## Calculated lattice parameter a and density for crystals of space group P-3m1 that contain nitrogen

We calculated lattice parameter a and density for 11 crystals of space group P-3m1 that contain nitrogen. The method was PET-OMat-S+D3(BJ) and the program was UPET. The results are collected in the table below. The mean atomic mass follows from the formula alone. No calculation of the crystal is needed for it.

| crystal | a (Å) | mean atomic mass (u) | density (g/cm³) |
|---|---|---|---|
| CaMg2N2 | 3.5189 | 23.34 | 3.0 |
| Ca2HN | 3.4625 | 23.79 | 2.5 |
| YIn5N6 | 3.3431 | 62.25 | 7.9 |
| YSc2N3 | 3.2609 | 36.81 | 5.0 |
| Li2ZrN2 | 3.2596 | 26.62 | 4.5 |
| GaIn2N3 | 3.2058 | 56.90 | 8.1 |
| YGa5N6 | 3.0936 | 43.46 | 7.0 |
| Al2InN3 | 2.9998 | 35.13 | 6.0 |
| YAl5N6 | 2.9583 | 25.65 | 4.6 |
| MgBe2N2 | 2.9237 | 14.07 | 3.1 |
| Al2GaN3 | 2.9009 | 27.62 | 5.3 |

CaMg2N2 has the largest lattice parameter a in the table, 3.5189 Å. At the other end, Al2GaN3 has the smallest lattice parameter a, 2.9009 Å. The density does not follow the lattice parameter a in any obvious way. Neither one rises or falls with the other across the table.